**Crystals of three elements: band gap, mean nearest-neighbour distance and density**

Calculations with r2SCANh in VASP give the band gap, mean nearest-neighbour distance and density of 7 crystals of three elements, collected in the table below. Unlike the other columns, the mean atomic mass needs no calculation, since the formula alone fixes it.

```
crystal                    band gap (eV)  mean nearest-neighbour distance (Å)  mean atomic mass (u)  density (g/cm³)
In2AsP (P-4m2)                      1.04                                2.580                 83.88            5.190
CaSiO3 (cubic perovskite)           5.86                                1.931                 23.23            4.252
LaSiO (R-3m)                        1.06                                2.404                 61.00            5.041
HfZnO3 (R-3)                        5.60                                2.025                 58.37            8.486
KNbO3 (R3m)                         3.53                                2.060                 36.00            4.636
NbRuAs (half-Heusler)               1.08                                2.561                 89.63            8.629
NbRuSb (half-Heusler)               1.06                                2.659                105.25            9.061
```

CaSiO3 tops the list for band gap with 5.86 eV, while In2AsP comes last with 1.04 eV. By and large, the larger the band gap, the smaller the mean nearest-neighbour distance. The tendency has exceptions, among them NbRuAs and LaSiO. Although the band gap of NbRuAs is larger, at 1.08 eV against 1.06 eV, its mean nearest-neighbour distance is larger: 2.561 Å against 2.404 Å.